**Computed outward shift of the neighbours, gap between filled and empty levels and maximum shift of a host atom of point defects in crystals that contain iodine**

The following table holds the outward shift of the neighbours, gap between filled and empty levels and maximum shift of a host atom of 6 point defects in crystals that contain iodine. Each value was obtained from a PBE+D3(BJ) calculation in GPAW.

<table>
<tr><th>crystal</th><th>crystal structure</th><th>defect</th><th>mean outward shift of neighbours (Å)</th><th>gap between filled and empty levels (eV)</th><th>max. shift of a host atom (Å)</th></tr>
<tr><td>PbI2</td><td>CdI2 type</td><td>Pb vacancy, −0.75% biaxial strain in the (0001) plane, cell of 26 atoms</td><td>-0.05</td><td>0.00</td><td>0.13</td></tr>
<tr><td>BiSeI</td><td>Pnma</td><td>I vacancy, cell of 23 atoms</td><td>-0.10</td><td>0.00</td><td>0.17</td></tr>
<tr><td>MgPb3I8</td><td>P2/m</td><td>Pb vacancy (site 2 of 2), cell of 23 atoms</td><td>0.00</td><td>0.00</td><td>0.15</td></tr>
<tr><td>NbSbI4Cl4</td><td>Imm2</td><td>Nb-on-I antisite (1-fold site), cell of 30 atoms</td><td>0.35</td><td>0.21</td><td>1.84</td></tr>
<tr><td>BiSI</td><td>Pnma</td><td>I-on-Bi antisite, cell of 24 atoms</td><td>0.15</td><td>0.95</td><td>0.46</td></tr>
<tr><td>Sn2I3Br</td><td>P3m1</td><td>I-on-Br antisite, cell of 24 atoms</td><td>0.07</td><td>1.66</td><td>0.11</td></tr>
</table>

Where the outward shift of the neighbours is larger, the gap between filled and empty levels is usually larger too. The Nb-on-I antisite in NbSbI4Cl4 and the I-on-Br antisite in Sn2I3Br form an exception. The outward shift of the neighbours of the Nb-on-I antisite in NbSbI4Cl4 (0.35 Å) is larger than that of the I-on-Br antisite in Sn2I3Br (0.07 Å). Even so, the gap between filled and empty levels of the Nb-on-I antisite in NbSbI4Cl4 (0.21 eV) is smaller than that of the I-on-Br antisite in Sn2I3Br (1.66 eV).